Crystals of three elements: volume per atom, density and formation energy

Listed below are the volume per atom, density and formation energy of 20 crystals of three elements, as calculated in the unnamed plane-wave code with PBE. It should be kept in mind that the mean atomic mass follows from the formula and is therefore not an outcome of the calculations.

```
crystal        structure  volume per atom (Å³)  density (g/cm³)  formation energy (eV/atom)  mean atomic mass (u)
MnFeB8              P2/m                   7.2            4.539                      −0.236                    20
Al7BN8              P3m1                  10.0            3.233                      −1.238                    19
TaNb6N7             R-3m                  10.8            9.180                      −0.942                    60
NbSi6C7              R3m                  11.0            3.712                      −0.145                    25
Fe3Co4Ni5           Pmmm                  11.1            8.680                      −0.053                    58
MoSi3C4               Cm                  11.2            4.227                       0.097                    29
Zr3WO8                P1                  11.6            6.962                      −2.899                    49
Hf3InN4            Pm-3m                  12.2           11.975                      −1.032                    88
Mn5Al2Ga3           C2/m                  13.3            6.703                      −0.196                    54
ScBiO3               R3c                  14.1            7.111                      −2.343                    60
Hf3RuN2               Cc                  14.3           12.902                      −0.887                   111
CeSO        half-Heusler                  19.0            5.489                      −2.160                    63
Cu2TeSe            P-6m2                  19.1            7.263                      −0.002                    83
HfTiS4          P2_12_12                  20.9            4.705                      −1.314                    59
Al5Au4Sn3          P-42m                  21.2            8.334                      −0.279                   107
Hf9Ta3In10          C2/m                  22.0           11.307                      −0.055                   150
GaInSe3              R3c                  24.5            5.709                      −0.420                    84
CsYZn8              C2/m                  25.3            4.893                      −0.057                    74
Al3BSb4            P-43m                  27.0            4.458                       0.072                    72
Hg3Te2Se            P3m1                  34.7            7.460                      −0.173                   156
```

Among these crystals, the formation energy is highest for MoSi3C4 (0.097 eV/atom) and lowest for Zr3WO8 (−2.899 eV/atom). Within this table, the volume per atom and the formation energy show no clear relation to each other. With values of 14.1 Å³ and 14.3 Å³, ScBiO3 and Hf3RuN2 are nearly alike in volume per atom, whereas their formation energy of −2.343 eV/atom and −0.887 eV/atom sets them clearly apart.

It is generally observed that PBE slightly overestimates volumes relative to measurement, which leads to densities that are slightly too low.